What this table holds is the mean nearest-neighbour distance, elastic constant C11 and Young's modulus of 9 crystals of four elements. None of it is measured: every value comes from PBE+D3(BJ) calculations run in CP2K.

| crystal | structure | mean nearest-neighbour distance (Å) | C11 (GPa) | Young's modulus (GPa) |
|---|---|---|---|---|
| RbSrIBr2 | P4/mmm | 3.246 | 45 | 21 |
| RbSnIBr2 | P4/mmm | 3.174 | 50 | 23 |
| Cd2HgSeS2 | P3m1 | 2.574 | 78 | 39 |
| ZnCd2SeS2 | P3m1 | 2.461 | 83 | 46 |
| CdSnAsP | R3m | 2.549 | 90 | 54 |
| GaInAsP | R3m | 2.484 | 119 | 91 |
| Al2GaInP4 | R3m | 2.377 | 147 | 111 |
| SrGe2PbO6 | P4/mmm | 2.094 | 262 | 272 |
| SrCaGe2O6 | P4/mmm | 2.058 | 289 | 286 |

The ranking by elastic constant C11 is identical to the ranking by Young's modulus for this whole table. If you run down the column, SrCaGe2O6 has the highest elastic constant C11 at 289 GPa, and RbSrIBr2 has the lowest at 45 GPa.